The following table contains calculated volumes per atom for 9 crystals of space group I-4m2. The calculations were done with AM05 in VASP 6.6.1. I derived the mean atomic mass from the chemical formula, not from the calculations.

```
crystal    volume per atom (Å³)  mean atomic mass (u)
PbBi2Te4                  35.55                   162
GeBiSbTe4                 31.66                   131
Ga3SbAs2                  24.69                    80
TiSnO4                    12.75                    38
GeSnO4                    12.30                    43
TiGeO4                    11.21                    31
TiVO4                     11.05                    27
InB2PN2                   10.65                    33
TiSiO4                    10.09                    23
```

Looking at the volumes per atom and mean atomic masses together, a larger volume per atom is mostly accompanied by a higher mean atomic mass. The tendency does not hold for TiSnO4 and GeSnO4. The volume per atom of TiSnO4 is larger (12.75 Å³, against 12.30 Å³ for GeSnO4). Its mean atomic mass is lower (38 u, against 43 u). Separating the 5 crystals that contain oxygen from the rest gives mean volumes per atom of 11.48 Å³ and 25.64 Å³, respectively.